Calculated values of band gaps across crystals of three elements

The table below lists the band gaps of 13 crystals of three elements, calculated with PBEsol+D3(BJ) in GPAW. Before these calculations, all structures had been relaxed with PBEsol. The mean atomic mass is derived from the formula alone and is included for reference.

```
crystal                   mean atomic mass (u)  band gap (eV)
Ga2AsN (Pm)                               57.1           0.00
GaInP2 (P3m1)                             61.6           0.65
Ag7Au2Sn3 (P3m1)                         125.4           0.00
CaZn2P2 (P-3m1)                           46.6           0.73
Lu2BiP (R-3m)                            147.5           0.00
ZnCdSe2 (P3m1)                            83.9           0.64
KHS (Pmc2_1)                              24.1           3.03
KCdF3 (cubic perovskite)                  41.7           2.89
In2CuP (Cmcm)                             81.0           0.00
B3Sb2As (Imm2)                            58.5           0.62
AlGa2P3 (I-4m2)                           43.2           1.53
GaCuTe2 (I-42d)                           97.1           0.37
Ba4As2O (I4/mmm)                         102.2           0.56
```

There is a broad tendency for a higher mean atomic mass to go with a smaller band gap. ZnCdSe2 and Ga2AsN go against this tendency. ZnCdSe2 has the higher mean atomic mass (83.9 u against 57.1 u), yet its band gap is larger (0.64 eV against 0.00 eV).